Computed band gap, volume per atom and effective electron mass for crystals of space group Cm

The values in this table come from PBE calculations in VASP and cover the band gap, volume per atom and effective electron mass of 8 crystals of space group Cm.

```
crystal,band gap (eV),volume per atom (Å³),electron mass (mₑ)
Zn6TeSO4,0.9,15.56,0.1
YGa2InO6,2.0,12.78,0.3
ScAl2GaB2N6,2.1,10.55,1.7
Al3GaB2As4P2,0.3,19.10,0.3
MgZnCd6Se5S3,0.8,27.23,0.1
LaTa2AlO8,3.4,14.87,1.2
Zn3SeS2,1.6,21.31,0.1
Si7GeSn2,0.3,23.39,0.3
```

The largest volume per atom belongs to MgZnCd6Se5S3 (27.23 Å³), the smallest to ScAl2GaB2N6 (10.55 Å³). Crystals with a larger volume per atom mostly have a smaller band gap. The tendency does not hold between MgZnCd6Se5S3 and Al3GaB2As4P2: the volume per atom is 27.23 Å³ for MgZnCd6Se5S3 and 19.10 Å³ for Al3GaB2As4P2, but the band gap is 0.8 eV for MgZnCd6Se5S3 and 0.3 eV for Al3GaB2As4P2, so MgZnCd6Se5S3 has the larger band gap. Whether each of these crystals can actually be made lies outside what such calculations show, and some exist only on paper.